For 6 aluminium-doped crystals I calculated the maximum atomic spin moment, distance to the site's neighbours and maximum gap near the Fermi level with PBEsol, using VASP. The results are in the table.

<table>
<tr><th>crystal</th><th>crystal structure</th><th>defect</th><th>max. spin moment of an atom (μB)</th><th>mean distance to neighbours (Å)</th><th>max. gap near the Fermi level (eV)</th></tr>
<tr><td>Zr2SiGeO8</td><td>P-4m2</td><td>Al-doped, cell of 24 atoms</td><td>0.1</td><td>1.7360</td><td>4.6</td></tr>
<tr><td>GeC3O8</td><td>C2</td><td>Al-doped, cell of 24 atoms</td><td>0.2</td><td>1.7401</td><td>4.2</td></tr>
<tr><td>SiGeO4</td><td>C222_1</td><td>Al-doped, cell of 24 atoms</td><td>0.1</td><td>1.7443</td><td>4.3</td></tr>
<tr><td>LiC</td><td>Immm</td><td>Al-doped, cell of 32 atoms</td><td>0.1</td><td>1.8610</td><td>0.8</td></tr>
<tr><td>TiZnO3</td><td>R3c</td><td>Al-doped, cell of 40 atoms</td><td>0.2</td><td>1.9304</td><td>2.8</td></tr>
<tr><td>Sn4Se3S5</td><td>R3m</td><td>Al-doped, cell of 24 atoms</td><td>0.1</td><td>2.5185</td><td>0.3</td></tr>
</table>

Of all the crystals in the table, Al-doped Sn4Se3S5 came out with the largest distance to the site's neighbours, 2.5185 Å, while Al-doped Zr2SiGeO8 came out with the smallest distance to the site's neighbours, 1.7360 Å. There was a general tendency for a larger maximum gap near the Fermi level to go with a smaller distance to the site's neighbours. One exception was Al-doped SiGeO4: its maximum gap near the Fermi level was larger than that of Al-doped GeC3O8 (4.3 eV against 4.2 eV), yet its distance to the site's neighbours was larger (1.7443 Å against 1.7401 Å). I split the table into the 3 crystals that contain germanium and the remainder. The mean distance to the site's neighbours was 1.7401 Å for the first group and 2.1033 Å for the second.